Calculated band gap and effective electron mass of crystals of four elements

The table lists the band gap and effective electron mass of 16 crystals of four elements, as calculated with LDA in CP2K. Before these calculations, the structures were relaxed with PBE. Band gaps are usually underestimated by LDA relative to measurement.

```
crystal             band gap (eV)  electron mass (mₑ)
MgZn2CdO4 (P3m1)            0.310                0.11
Si3GeSn4O16 (Imm2)          1.262                0.23
BiSbTe2S (C2/m)             0.344                0.15
MgZn3CdO5 (R3m)             0.391                0.12
KLaTi2O6 (Amm2)             1.965                0.89
Sc4AlGa3N8 (Pm)             2.590                0.35
KLaTi2O6 (I-42m)            1.763                0.97
ScGa2InO6 (P-3m1)           1.778                0.28
LaY3B4O12 (R32)             4.495                0.53
Mg3CdGe4O8 (Pm)             1.252                0.68
ZrSi3Ge2N8 (Pm)             2.205                0.55
Mg8TeSe3S4 (P3m1)           0.909                0.20
SiGeSn2O8 (Immm)            0.943                0.20
Ti2MnCdO6 (R3)              1.353                2.05
KScTi2O6 (Amm2)             2.421                4.84
Al3GaIn4N8 (Cm)             0.730                0.13
```

- Crystals with a larger effective electron mass mostly have a larger band gap as well.
- Not all crystals follow this pattern. For Ti2MnCdO6, the effective electron mass is 2.05 mₑ and thus larger than the 0.35 mₑ of Sc4AlGa3N8, while the band gap of Ti2MnCdO6 (1.353 eV) is smaller than that of Sc4AlGa3N8 (2.590 eV).
- Another exception is found for KLaTi2O6 (I-42m) and LaY3B4O12. Although KLaTi2O6 (I-42m) has the larger effective electron mass (0.97 mₑ against 0.53 mₑ), its band gap of 1.763 eV is smaller than that of LaY3B4O12 (4.495 eV).
- The 3 crystals that contain lanthanum have a mean band gap of 2.741 eV, against 1.268 eV for the remaining crystals.
- At the top of the range in band gap stands LaY3B4O12 with 4.495 eV. At the bottom stands MgZn2CdO4 with 0.310 eV.